For 7 crystals of four elements, density and mean nearest-neighbour distance were computed at the PET-OMat-S level using UPET and are summarized in the table. Mean atomic masses are derived from the formulae and do not result from the calculations.

\begin{tabular}{lrrrr}
\hline
crystal & structure & density (g/cm³) & mean atomic mass (u) & mean nearest-neighbour distance (Å) \\
\hline
HfV2WSi4 & Pm & 8.2 & 72.1 & 2.4905 \\
Ge2Sn4Se3S3 & P2/m & 5.3 & 79.4 & 2.8897 \\
LaNi2SiGe & Fmm2 & 7.0 & 71.4 & 2.5153 \\
TaNi3Si3Ge & Pm & 7.8 & 64.2 & 2.3741 \\
Ba2ZrSnO6 & I4/m & 6.5 & 58.1 & 2.2767 \\
HfPd6Si3Ge3 & P-6m2 & 8.8 & 86.1 & 2.5314 \\
CoGe2TeO6 & Fm-3m & 5.8 & 42.8 & 2.1095 \\
\hline
\end{tabular}

A higher mean atomic mass is mostly accompanied by a larger mean nearest-neighbour distance. Compared with LaNi2SiGe, HfV2WSi4 has a higher mean atomic mass (72.1 u against 71.4 u), while its mean nearest-neighbour distance is smaller (2.4905 Å against 2.5153 Å). Among the listed crystals, mean nearest-neighbour distance is largest for Ge2Sn4Se3S3 (2.8897 Å) and smallest for CoGe2TeO6 (2.1095 Å).